## Table of maximum shift of a host atom and outward shift of the neighbours for gallium vacancies

Here we compare 8 gallium vacancies. For each one the table gives the maximum shift of a host atom and outward shift of the neighbours. The values come from r2SCAN calculations in VASP.

```
crystal     crystal structure                                      defect  max. shift of a host atom (Å)  mean outward shift of neighbours (Å)
GaInN2                  I-42d                Ga vacancy, cell of 31 atoms                          0.248                                 0.248
YGa3               Cu3Au type                Ga vacancy, cell of 31 atoms                          0.051                                -0.029
Nb3Ga2                 P4/mbm                Ga vacancy, cell of 29 atoms                          0.119                                -0.047
Al3GaBiAs3                R3m                Ga vacancy, cell of 31 atoms                          0.219                                -0.126
AlGa4As5                  R3m  Ga vacancy (site 4 of 4), cell of 39 atoms                          0.154                                -0.134
AlGa4InSb6               P3m1  Ga vacancy (site 1 of 4), cell of 35 atoms                          0.338                                -0.242
GaIn3Sb3P                Amm2                Ga vacancy, cell of 31 atoms                          0.430                                -0.335
CaGa2Sb2                 R-3m                Ga vacancy, cell of 34 atoms                          1.174                                -0.487
```

As a rule, a larger maximum shift of a host atom comes with a smaller outward shift of the neighbours. The rule is a tendency, not a law. An exception is the Ga vacancy in GaInN2 against the Ga vacancy in Nb3Ga2. Its maximum shift of a host atom is larger (0.248 Å against 0.119 Å), yet its outward shift of the neighbours is larger (0.248 Å against -0.047 Å). The maximum shift of a host atom ranges from 0.051 Å for the Ga vacancy in YGa3 to 1.174 Å for the Ga vacancy in CaGa2Sb2.